### Calculated gap between filled and empty levels and substitution energy of hafnium-doped crystals that contain oxygen

Listed here are 8 hafnium-doped crystals that contain oxygen with their gap between filled and empty levels and substitution energy, calculated with PBE in CP2K.

| crystal | crystal structure | defect | gap between filled and empty levels (eV) | substitution energy (eV) |
|---|---|---|---|---|
| BaTiO3 | R3m | Hf-doped, cell of 35 atoms | 2.53 | -1.48 |
| KLaTi2O6 | Amm2 | Hf-doped, cell of 30 atoms | 2.32 | -1.44 |
| TiO2 | P4_2/mnm | Hf-doped, cell of 24 atoms | 1.97 | -1.57 |
| TiGe2SnO6 | R3m | Hf-doped, cell of 40 atoms | 1.51 | -1.81 |
| LiNbO3 | R3c | Hf-doped, cell of 40 atoms | 0.00 | 0.01 |
| Li2TaNbO6 | R3 | Hf-doped, cell of 40 atoms | 0.00 | 1.22 |
| TaNbB2O8 | I-4m2 | Hf-doped, cell of 48 atoms | 0.00 | 0.31 |
| LiTaO3 | R3c | Hf-doped, cell of 40 atoms | 0.00 | 1.20 |

- The gap between filled and empty levels tends to be smaller in crystals whose substitution energy is higher.
- An exception is Hf-doped BaTiO3. Its substitution energy is higher than that of Hf-doped TiGe2SnO6 (-1.48 eV against -1.81 eV), but its gap between filled and empty levels is larger: 2.53 eV against 1.51 eV.
- Crystals that contain titanium (4 of them) have a mean gap between filled and empty levels of 2.08 eV, compared with 0.00 eV for the others.

Defect energies are given for neutral defects, with atoms exchanged with the pure elements.